Computed band gap on the k-point mesh and net spin moment per atom of crystals of four elements

We calculated the band gap on the k-point mesh and net spin moment per atom of 7 crystals of four elements with r2SCAN. The runs were done in VASP 6.6.1. The table below collects the results. Before computing these properties, we relaxed each structure with PBE+U. Zero stands for any gap under 0.1 eV. The mean atomic mass column requires no calculation. The formula alone determines it.

| crystal | structure | gap on the k-point mesh (eV) | mean atomic mass (u) | net moment per atom (μB) |
|---|---|---|---|---|
| LiCdFeF6 | P-31c | 2.78 | 32.1 | 0.00 |
| MnBiO2F2 | C2/c | 1.03 | 55.7 | 0.67 |
| Li2Mn3TeO8 | P6_3mc | 0.21 | 31.0 | 0.93 |
| Ti2NiCuF11 | C2/m | 0.36 | 28.5 | 0.13 |
| BaCoGe2O6 | C2/c | 1.76 | 43.8 | 0.00 |
| Mg2V2CdO8 | P2_1/c | 3.52 | 30.1 | 0.00 |
| KNiMo2O8 | P-3m1 | 0.00 | 34.8 | 0.25 |

We observe an inverse trend between the band gap on the k-point mesh and the net spin moment per atom. Exceptions may occur. An exception appears for MnBiO2F2 and Ti2NiCuF11. Their band gaps on the k-point mesh are 1.03 eV and 0.36 eV, so the band gap on the k-point mesh of MnBiO2F2 is larger. Their net spin moments per atom are 0.67 μB and 0.13 μB, so the net spin moment per atom of MnBiO2F2 is larger.